# Calculated maximum shift of a host atom and outward shift of the neighbours of point defects in crystals that contain lead

For 7 point defects in crystals that contain lead, we calculated the maximum shift of a host atom and outward shift of the neighbours with PBEsol, using GPAW 26.7.0. The results are collected in the table below.

| crystal | crystal structure | defect | max. shift of a host atom (Å) | mean outward shift of neighbours (Å) |
|---|---|---|---|---|
| SiGe2Pb | R3m | Pb vacancy, cell of 27 atoms | 0.83 | -0.646 |
| Li2MgPb | Heusler | Li vacancy, cell of 31 atoms | 0.39 | -0.199 |
| SnPbSe2 | P4/mmm | Se-on-Pb antisite, cell of 32 atoms | 0.07 | -0.065 |
| CdPb4Te4S | R3m | Te-on-Pb antisite (site 2 of 4), cell of 30 atoms | 0.46 | -0.030 |
| PbS | rock salt | S-on-Pb antisite, cell of 32 atoms | 0.29 | 0.026 |
| SnPbTeS | R3m | Sn vacancy, cell of 27 atoms | 0.22 | 0.080 |
| SiPbC2 | P3m1 | Si vacancy (site 2 of 3), cell of 35 atoms | 0.64 | 0.408 |

For these crystals, knowing the maximum shift of a host atom tells you little about the outward shift of the neighbours. The Pb vacancy in SiGe2Pb has the largest maximum shift of a host atom in the table, 0.83 Å, and the Se-on-Pb antisite in SnPbSe2 the smallest, 0.07 Å.